# Data on crystals that contain bismuth: elastic constant C33 and effective hole mass

This table collects calculated elastic constant C33 and effective hole mass for 9 crystals that contain bismuth, obtained with PBE+D3(BJ) as implemented in VASP. Whether every crystal listed here can actually be made is not something these calculations reveal, and some are known only on paper.

```
crystal    structure  C33 (GPa)  hole mass (mₑ)
LuBiS2O       P4/nmm       95.9           0.198
LaBiTe2O      P4/nmm       70.2           0.659
BiAsTeSe2        R3m       51.2           0.161
Bi2Te2Se         R3m       50.5           0.098
BiSbI6            R3       18.6           1.361
BiSbI6          P312       17.1           0.915
BiI3           P-31m       16.7           1.276
BiSbBr6           R3       16.4           6.088
BiSbI3Cl3         P3       14.4           1.631
```

There is a tendency for the effective hole mass to be smaller where the elastic constant C33 is higher. One case against the tendency: LuBiS2O, with a higher elastic constant C33 than Bi2Te2Se (95.9 GPa against 50.5 GPa), has an effective hole mass of 0.198 mₑ, which is larger than the 0.098 mₑ of Bi2Te2Se. Although the elastic constant C33 of BiI3 (16.7 GPa) is close to that of BiSbBr6 (16.4 GPa), their effective hole mass differs clearly, at 1.276 mₑ and 6.088 mₑ.